### Comparison of crystals with the half-Heusler structure that contain silicon by lattice parameter a and net spin moment per atom

Runs with r2SCAN in VASP give the lattice parameter a and net spin moment per atom of 11 crystals with the half-Heusler structure that contain silicon shown below.

```
crystal	a (Å)	net moment per atom (μB)
CoNiSi	5.34	0.624
VNiSi	5.45	0.334
CoMoSi	5.52	0.296
HfCoSi	5.75	0.333
VPtSi	5.79	0.333
MnPtSi	5.83	1.161
VWSi	5.89	0.382
PdMoSi	5.90	0.666
MnAuSi	5.99	1.361
MnAgSi	6.00	1.378
MnHgSi	6.24	1.578
```

At the top in lattice parameter a stands MnHgSi with 6.24 Å, at the bottom CoNiSi with 5.34 Å. Across the table, net spin moments per atom and lattice parameters a mostly rise together. Compare CoNiSi with VPtSi: the net spin moment per atom of CoNiSi is larger at 0.624 μB (against 0.333 μB), but its lattice parameter a of 5.34 Å is smaller than the 5.79 Å of VPtSi. Splitting the table gives a mean lattice parameter a of 6.02 Å for the 4 crystals that contain manganese and 5.66 Å for the rest.